For 12 point defects in crystals that contain tungsten, the maximum shift of a host atom, outward shift of the neighbours and defect formation energy were calculated with PET-OMat-S using UPET, and the results are collected in the table below.

```
crystal,crystal structure,defect,max. shift of a host atom (Å),mean outward shift of neighbours (Å),defect formation energy (eV)
HfW2,cubic Laves,"Hf vacancy, cell of 23 atoms",0.0,-0.004,4.936
W2Si3Ge,Cmmm,"Si vacancy (next to 2 Ge, 3 Si and 5 W), cell of 23 atoms",0.2,-0.019,1.997
WGe2,I4/mmm,"W vacancy, cell of 26 atoms",0.0,-0.004,1.546
WMoSi2Ge2,C2/m,"Mo vacancy, cell of 35 atoms",0.1,-0.031,3.326
VWSi2C4,P3m1,"Si vacancy (site 2 of 2), cell of 31 atoms",0.3,0.204,4.289
TaCo3CuW,R3m,"Cu-on-W antisite, cell of 24 atoms",0.2,0.006,-0.008
WSe2,–,"W vacancy, sheet, cell of 35 atoms",0.1,-0.011,2.420
Tl2WCl6,Fm-3m,"W vacancy, cell of 35 atoms",0.8,0.356,1.220
TiWSi3C5,P3m1,"Si vacancy (site 3 of 3), cell of 39 atoms",0.2,0.194,4.862
Ta2NbAl12W,Pmmm,"Al vacancy (site 6 of 6), cell of 31 atoms",0.1,-0.048,1.933
W3Mo,P2/m,"W vacancy (site 2 of 2), cell of 31 atoms",0.0,-0.023,3.232
TaW2MoN4,P3m1,"Mo vacancy, cell of 31 atoms",0.3,0.033,1.381
```

- The largest outward shift of the neighbours in the table belongs to the W vacancy in Tl2WCl6, at 0.356 Å, and the smallest to the Al vacancy in Ta2NbAl12W, at −0.048 Å.
- On the whole, the outward shift of the neighbours tends to rise with the maximum shift of a host atom.
- Compare the Mo vacancy in WMoSi2Ge2 with the Hf vacancy in HfW2: the former has the larger maximum shift of a host atom, at 0.1 Å against 0.0 Å, but its outward shift of the neighbours of −0.031 Å is smaller than the −0.004 Å of the Hf vacancy in HfW2.
- A second departure from the trend is found for the Al vacancy in Ta2NbAl12W and the W vacancy in WGe2. Although the maximum shift of a host atom of the Al vacancy in Ta2NbAl12W is larger (0.1 Å compared with 0.0 Å), its outward shift of the neighbours is smaller, at −0.048 Å against −0.004 Å for the W vacancy in WGe2.

The energies below are for neutral defects, taking the pure elements as the source and sink of the exchanged atoms.